Effective electron mass and band gap of crystals that contain hafnium

For 9 crystals that contain hafnium, the effective electron mass and band gap were computed at the WC level in SIESTA and are listed here. We did not relax the structures again. They had been relaxed earlier with PBE. The mean atomic mass was not a result of the calculations. It follows from the formula. Calculated with WC, band gaps are usually below the measured ones.

| crystal | electron mass (mₑ) | band gap (eV) | mean atomic mass (u) |
|---|---|---|---|
| HfSi3GeSnN8 (Pm) | 0.370 | 1.993 | 40 |
| Hf2SiGeO8 (I-4) | 1.211 | 4.249 | 49 |
| ZrHfO4 (P-4m2) | 0.845 | 4.149 | 56 |
| HfWO5 (Pmn2_1) | 0.797 | 1.044 | 63 |
| Ba2SrHf3O9 (P-3m1) | 0.461 | 3.463 | 69 |
| Hf3TiS8 (P-4m2) | 0.159 | 0.297 | 70 |
| HfO2 (P2_1/c) | 1.429 | 3.837 | 70 |
| HfTiPb2O6 (P4/mmm) | 0.750 | 1.658 | 74 |
| Ba4Hf5PbO15 (P4/mmm) | 1.021 | 3.251 | 76 |

Hf2SiGeO8 came out with the largest band gap, 4.249 eV, while Hf3TiS8 had the smallest band gap, 0.297 eV. Crystals with a larger effective electron mass mostly had a larger band gap as well, though not in every case. The trend did not hold for HfWO5 and HfSi3GeSnN8: HfWO5 had the larger effective electron mass (0.797 mₑ, against 0.370 mₑ for HfSi3GeSnN8), but its band gap, 1.044 eV, was smaller than that of HfSi3GeSnN8, 1.993 eV.